## Calculated Young's modulus and transverse speed of sound of crystals of space group I-4m2 that contain oxygen

The following 11 crystals of space group I-4m2 that contain oxygen are listed with their Young's modulus and transverse speed of sound, as calculated with SevenNet-0 in the program SevenNet.

```
crystal,Young's modulus (GPa),transverse speed of sound (km/s)
TiTaO4,98.39,2.350
MgZn4O5,104.86,2.804
LaYP2O8,111.62,3.082
La2Ti3PdO10,130.04,2.974
NbSi2BiO8,146.83,3.090
YScP2O8,158.36,3.957
YTaSiGeO8,181.68,3.419
ZrSiGeSnO8,208.64,3.910
ZrHfGe2O8,209.87,3.572
ZrHfSiGeO8,225.03,3.797
TaNbB2O8,350.84,4.657
```

Among these crystals, the Young's modulus is highest for TaNbB2O8 and lowest for TiTaO4, at 350.84 GPa and 98.39 GPa respectively. There is a tendency for a higher transverse speed of sound to go with a higher Young's modulus. The trend does not hold everywhere. Compared with ZrHfGe2O8, YScP2O8 has a higher transverse speed of sound (3.957 km/s against 3.572 km/s), but its Young's modulus is lower (158.36 GPa against 209.87 GPa).